## Crystals that contain titanium: calculated mean nearest-neighbour distance, formation energy and effective hole mass

Calculated values of mean nearest-neighbour distance, formation energy and effective hole mass are reported here for 6 crystals that contain titanium. They were obtained with the unnamed plane-wave code at the r2SCAN+D3(BJ) level.

| crystal | mean nearest-neighbour distance (Å) | formation energy (eV/atom) | hole mass (mₑ) |
|---|---|---|---|
| TiSiO4 (Cmmm) | 1.82 | −3.08 | 1.7 |
| TiZnO3 (C2/m) | 1.92 | −2.61 | 0.9 |
| Na2La2Ti3O10 (I4/mmm) | 2.00 | −3.33 | 1.6 |
| ZrTiSe2S4 (Pm) | 2.35 | −1.26 | 0.5 |
| ZrTiSe3S3 (Pm) | 2.39 | −1.23 | 0.5 |
| TiPtSe2S2 (Pm) | 2.41 | −0.91 | 0.9 |

Across the table, the mean nearest-neighbour distance is largest for TiPtSe2S2 (2.41 Å) and smallest for TiSiO4 (1.82 Å). On the whole, the mean nearest-neighbour distance tends to be larger where the formation energy is higher. The trend does not hold for TiSiO4 and Na2La2Ti3O10. The formation energy is higher for TiSiO4 (−3.08 eV/atom) than for Na2La2Ti3O10 (−3.33 eV/atom), but the mean nearest-neighbour distance of TiSiO4, 1.82 Å, is smaller than the 2.00 Å of Na2La2Ti3O10.